## Crystals of space group P1 that contain nitrogen, calculated density, volume per atom and lattice parameter b

This memo covers 7 crystals of space group P1 that contain nitrogen. Their density, volume per atom and lattice parameter b were calculated with MACE 0.3.16 using MACE-MPA-0, and the results are tabulated below. The mean atomic mass is derived from the formula, not from the calculations.

```
crystal,density (g/cm³),volume per atom (Å³),mean atomic mass (u),b (Å)
YGa9In2N12,6.032,12.8,46.4,6.643
Y2Sc2InN5,5.725,13.1,45.3,6.713
Zn4SiGe2SnN8,5.740,12.0,41.6,5.575
Zn4Si2GeSnN8,5.489,11.7,38.8,5.513
Mg4Si2GeSnN8,3.934,12.1,28.5,5.588
Ti2SiGeN4O2,3.112,15.2,28.4,5.689
SiGe2CN4O2,3.922,11.6,27.3,5.231
```

At the top of the range for lattice parameter b is Y2Sc2InN5, with 6.713 Å. At the bottom is SiGe2CN4O2, with 5.231 Å. There is a general tendency for the lattice parameter b to be larger where the volume per atom is larger. Compare Ti2SiGeN4O2 with YGa9In2N12: volume per atom 15.2 Å³ against 12.8 Å³, lattice parameter b 5.689 Å against 6.643 Å. Here the larger volume per atom comes with a smaller lattice parameter b, contrary to the tendency. Averaged over the 3 crystals that contain tin, the lattice parameter b is 5.559 Å. For the others the mean is 6.069 Å.